For each of 11 films with (010) faces, we calculated the band gap, ionisation energy and electron affinity with PBE, using VASP. The atomic positions and cell shapes had already been relaxed with PBEsol, not with the method used for these calculations.

\begin{tabular}{lrrrrr}
\hline
crystal & crystal structure & film & band gap (eV) & ionisation energy (eV) & electron affinity (eV) \\
\hline
RbHfAgTe3(010) & P2\_1/m & 4.2 Å & 1.5 & 5.18 & 3.7 \\
YNbO4(010) & C2/c & 10.9 Å & 3.4 & 7.05 & 3.7 \\
Al4GaAs5(010) & Imm2 & 10.1 Å & 0.8 & 5.20 & 4.4 \\
Cd2SnO4(010) & Pbam & 14.9 Å & 0.6 & 5.84 & 5.3 \\
Ge2SnC3(010) & Imm2 & 20.0 Å, H-capped & 1.5 & 4.23 & 2.7 \\
CaC2(010) & C2/c & 6.1 Å & 1.7 & 4.87 & 3.1 \\
GaAl3N4(010) & Cm & 7.8 Å & 2.5 & 5.68 & 3.2 \\
BaSr4O5(010) & Immm & 10.4 Å & 2.3 & 3.45 & 1.1 \\
Si3Sn(010) & Fmm2 & 14.4 Å, H-capped & 0.5 & 4.36 & 3.9 \\
SiGe(010) & Ama2 & 16.6 Å, H-capped & 0.8 & 4.59 & 3.8 \\
GeSnO4(010) & Cmmm & 6.6 Å & 1.4 & 7.66 & 6.3 \\
\hline
\end{tabular}

There is a general trend for the band gap to fall as the electron affinity rises, although it does not hold for every crystal. The rule does not hold for every pair. Although YNbO4(010) has the larger electron affinity (3.7 eV, compared with 2.7 eV for Ge2SnC3(010)), its band gap of 3.4 eV is larger than the 1.5 eV of Ge2SnC3(010).

The same kind of exception appears for GeSnO4(010) and Si3Sn(010). With 6.3 eV, GeSnO4(010) has a larger electron affinity than Si3Sn(010), which has 3.9 eV. Even so, the band gap of GeSnO4(010) (1.4 eV) is larger than that of Si3Sn(010) (0.5 eV). The largest band gap in the table, 3.4 eV, is found for YNbO4(010). At the other end, Si3Sn(010) has the smallest band gap, 0.5 eV. Among the crystals that contain tin, 4 in number, the mean band gap is 1.0 eV, against 1.9 eV among the others.